**Computed volume per atom and density of crystals that contain phosphorus**

Using VASP at the optB86b-vdW level, we obtain the volume per atom and density of 11 crystals that contain phosphorus, listed in the table. The formula fixes the mean atomic mass, so this column is not a calculated result.

```
crystal	structure	volume per atom (Å³)	mean atomic mass (u)	density (g/cm³)
WMoP2I2	Pmc2_1	22.133	99	7.4
BaInP	I4_1md	29.950	94	5.2
GePbP2	R3m	27.917	85	5.1
Al3In3SbAs3P2	P31m	25.910	69	4.5
NbP	I4_1md	15.998	62	6.4
CdGeP2	R3m	23.559	62	4.4
GaInP2	R3m	23.182	62	4.4
AlGa3P4	P3m1	20.526	45	3.6
Al2PN	P3m1	15.112	25	2.7
Al4PN3	P-43m	12.731	23	2.9
BP	wurtzite	11.717	21	3.0
```

- The table shows a tendency for the mean atomic mass to increase with the volume per atom.
- A case that does not fit is the comparison of Al3In3SbAs3P2 (volume per atom 25.910 Å³, mean atomic mass 69 u) with WMoP2I2 (volume per atom 22.133 Å³, mean atomic mass 99 u), where the larger volume per atom is accompanied by a lower mean atomic mass.
- Grouping the 3 crystals that contain indium gives a mean volume per atom of 26.347 Å³. Outside this group the mean is 18.712 Å³.
- The volume per atom spans from 11.717 Å³ for BP to 29.950 Å³ for BaInP.